### Density, formation energy, mean nearest-neighbour distance and minimum optical phonon frequency of crystals of space group P-43m

The table lists 7 crystals of space group P-43m. For each crystal it gives the density, formation energy, mean nearest-neighbour distance and minimum optical phonon frequency. All values were calculated with LDA in VASP 6.6.1.

```
crystal   density (g/cm³)  formation energy (eV/atom)  mean nearest-neighbour distance (Å)  min. optical phonon at Γ (cm⁻¹)
Si4GeC3             3.679                        0.19                               1.9836                           200.65
Ga3InN4             6.562                       −0.61                               1.9673                           151.68
Mg4GeBr4            3.211                       −0.92                               2.7058                           −73.23
Mn4N                7.861                        0.04                               1.7727                            93.08
Si3Ge5              4.327                        0.02                               2.4021                            82.93
Sr4GeBr4            3.595                       −1.62                               3.0148                            38.36
TaSi3Ge4            5.245                        0.42                               2.4169                            51.76
```

The mean nearest-neighbour distance mostly falls as the minimum optical phonon frequency grows. A few crystals may break this pattern. Si4GeC3 and Mn4N go against this tendency. Si4GeC3 has the higher minimum optical phonon frequency, 200.65 cm⁻¹ against 93.08 cm⁻¹. Yet its mean nearest-neighbour distance is larger, 1.9836 Å against 1.7727 Å.

In the phonon table, imaginary frequencies appear with a minus sign. Where one appears, the structure is not stable in this form.